Density and volume per atom for a set of elemental crystals

The table lists density and volume per atom for 9 elemental crystals. All values were calculated with PBEsol+D3(BJ)+ATM in GPAW.

```
crystal	density (g/cm³)	volume per atom (Å³)
W (bcc)	19.84	15.4
Rh (fcc)	12.79	13.4
Pb (bcc)	12.24	28.1
Ag (bcc)	11.03	16.2
Cu (fcc)	9.52	11.1
Cu (P6_3/mmc)	9.48	11.1
Sb (fcc)	8.15	24.8
Sb (bcc)	8.12	24.9
C (C2/m)	2.35	8.5
```

- Density ranges from 2.35 g/cm³ for C up to 19.84 g/cm³ for W.
- Volume per atom does not follow density in any clear way here.
- The mean atomic mass, in u, divided by the volume per atom, in Å³, gives the density once multiplied by 1.6605 to reach g/cm³.